For 9 crystals that contain platinum, the table gives bulk modulus, Debye temperature and formation energy. The values come from SevenNet-0 calculations that I run in SevenNet. Unlike the other columns, the mean atomic mass follows directly from the formula.

| crystal | structure | mean atomic mass (u) | bulk modulus (GPa) | elastic Debye temperature (K) | formation energy (eV/atom) |
|---|---|---|---|---|---|
| ScAu7Pt | Imm2 | 179.87 | 132 | 111.2 | -0.334 |
| YPtBi | P4_2/mmc | 164.32 | 92 | 162.4 | -0.842 |
| CoNi3Pt8 | Pm-3m | 149.64 | 211 | 158.4 | 0.221 |
| NbPt2Mo5 | P-4m2 | 120.35 | 244 | 272.4 | -0.294 |
| Ni2PtRu3 | Pmma | 102.61 | 235 | 292.0 | 0.103 |
| Ni3PtGe4 | Pmc2_1 | 82.71 | 133 | 248.8 | -0.354 |
| Fe3Ni2Pt | Cmmm | 80.00 | 159 | 320.2 | -0.076 |
| Al7Pt3 | Im-3m | 77.41 | 120 | 214.1 | -0.815 |
| Al2NiPt | I4/mmm | 76.93 | 160 | 217.9 | -0.827 |

On the whole, the formation energy rises with the bulk modulus: where the bulk modulus is higher, the formation energy tends to be higher too. Compare Al2NiPt with ScAu7Pt. The bulk modulus is 160 GPa for Al2NiPt and 132 GPa for ScAu7Pt. The formation energy is -0.827 eV/atom and -0.334 eV/atom. So Al2NiPt has the higher bulk modulus and yet the lower formation energy. NbPt2Mo5 and CoNi3Pt8 break the trend too: NbPt2Mo5 has the higher bulk modulus (244 GPa against 211 GPa), yet its formation energy of -0.294 eV/atom is lower than the 0.221 eV/atom of CoNi3Pt8.